# Calculated electron affinity and ionisation energy for films with (100) faces

We calculated the electron affinity and ionisation energy of 7 films with (100) faces with PBEsol+D3. The runs were done in GPAW. The table below collects the results. Before computing these properties, we relaxed each structure with PBE.

```
crystal	crystal structure	film	electron affinity (eV)	ionisation energy (eV)
BaS2(100)	Cmmm	4.3 Å	2.29	3.986
Ga3Sb2P(100)	I-4m2	8.5 Å	4.28	4.607
In3Sb2As(100)	Imm2	4.6 Å	3.62	4.834
GaIn4As5(100)	Imm2	8.6 Å	3.98	4.879
In3AsP2(100)	I-4m2	4.3 Å	3.54	5.215
GaAlP2(100)	P-4m2	17.5 Å	4.45	5.519
GaAlN2(100)	Pmn2_1	9.5 Å	3.59	5.926
```

Among these crystals, the ionisation energy is highest for GaAlN2(100) (5.926 eV). It is lowest for BaS2(100) (3.986 eV). The table gives no clear link between the ionisation energy and the electron affinity. The 4 crystals that contain gallium have a mean ionisation energy of 5.233 eV. The remaining crystals average 4.678 eV.